The surface energy, density of states near the Fermi level, mean nearest-neighbour distance and work function of films that contain germanium

For 12 films that contain germanium we have calculated the surface energy, density of states near the Fermi level, mean nearest-neighbour distance and work function with PBEsol, using GPAW, and the results are collected in the following table.

```
crystal           crystal structure    film  surface energy (J/m²)  DOS within 0.2 eV of the Fermi level (states/eV per atom)  mean nearest-neighbour distance (Å)  work function (eV)
ZrTiSi2Ge2(100)                  C2   6.6 Å                    1.7                                                       0.58                                2.603                4.16
Li2AgGe(110)                Heusler   8.7 Å                    0.6                                                       0.38                                2.696                3.44
PtGe4(100)                   P4/nbm  12.0 Å                    1.0                                                       0.45                                2.532                4.63
ZrGe2(010)                     Cmcm   7.4 Å                    1.5                                                       0.47                                2.711                4.12
TaGe2(001)                     Fddd  11.1 Å                    1.7                                                       0.64                                2.594                4.50
Co2Ge(010)                     Pnma   7.6 Å                    2.1                                                       1.11                                2.353                4.84
GePb(11-20)                    P3m1   7.8 Å                    0.4                                                       0.43                                2.781                4.09
Ni2SiGe(100)                 Pmn2_1   5.1 Å                    1.9                                                       0.44                                2.271                4.63
NiPdGe2(100)                 Pmn2_1   3.5 Å                    1.3                                                       0.59                                2.441                4.87
HfTa2Ge6(001)                  C222  20.5 Å                    2.2                                                       0.48                                2.670                4.32
HfTa2Si4Ge2(001)               C222  13.4 Å                    2.7                                                       0.49                                2.610                4.31
PtGe2(010)                     Pnnm   9.3 Å                    1.3                                                       0.59                                2.476                4.71
```

The density of states near the Fermi level ranges from 0.38 states/eV per atom for Li2AgGe(110) up to 1.11 states/eV per atom for Co2Ge(010). The table suggests that the density of states near the Fermi level generally follows the work function: crystals whose work function is larger mostly have a density of states near the Fermi level that is higher too. Looking closely, Ni2SiGe(100) and ZrTiSi2Ge2(100) do not fit the pattern. The work function is 4.63 eV for Ni2SiGe(100) and 4.16 eV for ZrTiSi2Ge2(100), while the density of states near the Fermi level is 0.44 states/eV per atom for Ni2SiGe(100) and 0.58 states/eV per atom for ZrTiSi2Ge2(100), so the density of states near the Fermi level of Ni2SiGe(100) is lower. The crystals Co2Ge(010) and NiPdGe2(100) have nearly the same work function, 4.84 eV and 4.87 eV, yet their density of states near the Fermi level differs clearly, at 1.11 states/eV per atom for Co2Ge(010) and 0.59 states/eV per atom for NiPdGe2(100).